# Computed lattice parameter b, mean nearest-neighbour distance and lattice parameter c across crystals of space group Aea2

This table brings together the lattice parameter b, mean nearest-neighbour distance and lattice parameter c of 6 crystals of space group Aea2. The numbers come from calculations with r2SCAN+D3(BJ) in VASP.

| crystal | b (Å) | mean nearest-neighbour distance (Å) | c (Å) |
|---|---|---|---|
| TeI | 7.2722 | 2.8767 | 4.485 |
| SI | 6.8513 | 2.2206 | 5.229 |
| SeI | 6.7818 | 2.4418 | 5.286 |
| SBr | 6.6043 | 2.1002 | 5.101 |
| SO2 | 5.7788 | 1.4380 | 5.989 |
| SeO2 | 5.6361 | 1.6329 | 5.807 |

The lattice parameter c spans from 4.485 Å for TeI up to 5.989 Å for SO2. Crystals with a larger mean nearest-neighbour distance mostly have a smaller lattice parameter c, though the trend is not strict.

Compare SeI with SBr: the mean nearest-neighbour distance is larger for SeI (2.4418 Å against 2.1002 Å), while the lattice parameter c is larger (5.286 Å against 5.101 Å). In the series SI 5.229 Å, SeI 5.286 Å, TeI 4.485 Å, only one element changes, moving down its group, but the lattice parameter c does not rise or fall steadily. The 3 crystals that contain iodine have a mean lattice parameter c of 5.000 Å, compared with 5.632 Å for the rest.